**Results for films that contain oxygen: surface energy and band gap**

This table collects surface energy and band gap for 12 films that contain oxygen, all obtained from PBEsol calculations in CP2K 2026.2.

```
crystal	crystal structure	film	surface energy (J/m²)	band gap (eV)
KAgO2(010)	P2_1/c	3.7 Å	0.156	1.27
Ba2HfO4(001)	I4/mmm	13.3 Å	0.552	3.16
LaVO4(110)	I4_1/amd	5.3 Å	0.682	3.31
YAsO4(110)	I4_1/amd	10.0 Å	0.880	3.19
LuScO3(001)	C2/m	17.6 Å	1.016	3.70
HfGeO4(100)	Cmmm	9.7 Å	1.072	0.52
NbInO4(001)	P2/c	5.1 Å	1.167	2.62
HfTiO4(100)	C2/m	5.0 Å	1.234	2.58
TiSiO4(110)	Imm2	9.7 Å	1.261	0.87
NbNO(110)	I4_1md	9.7 Å	1.445	1.74
Al2SiO5(001)	Cmcm	9.1 Å	1.461	5.12
ZrHfO4(010)	Pc	10.1 Å	1.901	3.46
```

In this table, the surface energy and the band gap show no clear relation. Of all entries, Al2SiO5(001) has the largest band gap (5.12 eV). The smallest belongs to HfGeO4(100) (0.52 eV). The surface energy of NbNO(110), 1.445 J/m², is close to that of Al2SiO5(001), 1.461 J/m². Their band gaps differ clearly: 1.74 eV against 5.12 eV.